For each of 8 crystals of space group P2 that contain oxygen, the workflow calculated the effective electron mass and band gap with PBE, using CP2K. The results are collected in the following table. The structures used here were relaxed beforehand with PBEsol, a separate method from the one used for the properties.

```
crystal     electron mass (mₑ)  band gap (eV)
Sc2TaNbO8                1.944            3.7
ScTaNbAlO8               2.485            3.3
MgCdW2O8                 2.563            3.2
MgZnW2O8                 1.735            3.1
Zr2HfTiO8                0.835            2.9
SnSiO4                   0.488            2.8
MgHgW2O8                 1.667            2.5
SiSn3O8                  0.203            1.5
```

Of the crystals in the table, Sc2TaNbO8 has the largest band gap, at 3.7 eV, and SiSn3O8 the smallest band gap, at 1.5 eV. Across the table, crystals with a larger band gap mostly have a larger effective electron mass as well, although the link is not strict. The tendency does not hold for Sc2TaNbO8 and MgCdW2O8. Here the crystal with the larger band gap is Sc2TaNbO8 (3.7 eV against 3.2 eV), but the effective electron mass of Sc2TaNbO8 (1.944 mₑ) is smaller than that of MgCdW2O8 (2.563 mₑ). With one element stepping down its group through MgZnW2O8 3.1 eV, MgCdW2O8 3.2 eV, MgHgW2O8 2.5 eV, the band gap follows no single direction.